Below are the density and mean nearest-neighbour distance of 8 crystals that contain nitrogen. They come from MACE-MPA-0 calculations in MACE. The mean atomic mass comes from the chemical formula, not from the calculations.

| crystal | density (g/cm³) | mean atomic mass (u) | mean nearest-neighbour distance (Å) |
|---|---|---|---|
| ScAlN2 (P-6m2) | 3.540 | 25.0 | 2.0228 |
| AlBAsN (Pmc2_1) | 4.011 | 31.7 | 1.8261 |
| Sr4In2PN (Amm2) | 4.318 | 78.1 | 2.8516 |
| GaInBN3 (Cm) | 6.213 | 39.6 | 1.7793 |
| YZr3HfAlN2 (P3m1) | 6.883 | 74.5 | 2.4797 |
| Nb4CN3 (Pmm2) | 7.972 | 53.2 | 2.2369 |
| ZrHf3N2 (Cc) | 11.621 | 109.1 | 2.2398 |
| Hf3N2 (R-3m) | 13.461 | 112.7 | 2.2668 |

The mean atomic mass largely follows the density. Crystals with a higher density mostly show a higher mean atomic mass. An exception is Nb4CN3. Its density of 7.972 g/cm³ is higher than the 4.318 g/cm³ of Sr4In2PN. Its mean atomic mass of 53.2 u is lower than the 78.1 u of Sr4In2PN. More space per atom makes Sr4In2PN less dense than Nb4CN3. The volume per atom is 30.0 Å³ for Sr4In2PN and 11.1 Å³ for Nb4CN3. This more than offsets the heavier atoms of Sr4In2PN. The density is highest for Hf3N2, at 13.461 g/cm³, and lowest for ScAlN2, at 3.540 g/cm³.